# Crystals of space group P4_2/nmc: lattice parameter a and density

This page collects 6 crystals of space group P4_2/nmc together with their lattice parameter a and density, which we calculated with CHGNet 0.3.0+D3(BJ) using the chgnet package. While the other values are calculated, the mean atomic mass is read off from the composition given by the formula.

<table>
<tr><th>crystal</th><th>mean atomic mass (u)</th><th>a (Å)</th><th>density (g/cm³)</th></tr>
<tr><td>TiO2</td><td>27</td><td>3.361</td><td>4.414</td></tr>
<tr><td>HfO2</td><td>70</td><td>3.576</td><td>10.457</td></tr>
<tr><td>SnO2</td><td>50</td><td>3.597</td><td>7.193</td></tr>
<tr><td>ZrO2</td><td>41</td><td>3.625</td><td>5.963</td></tr>
<tr><td>NaBH4</td><td>6</td><td>4.206</td><td>1.238</td></tr>
<tr><td>HfSe2</td><td>112</td><td>4.543</td><td>8.238</td></tr>
</table>

No clear trend links the lattice parameter a to the mean atomic mass in the data shown here. Looking at the lattice parameter a, the values span from 3.361 Å for TiO2 to 4.543 Å for HfSe2.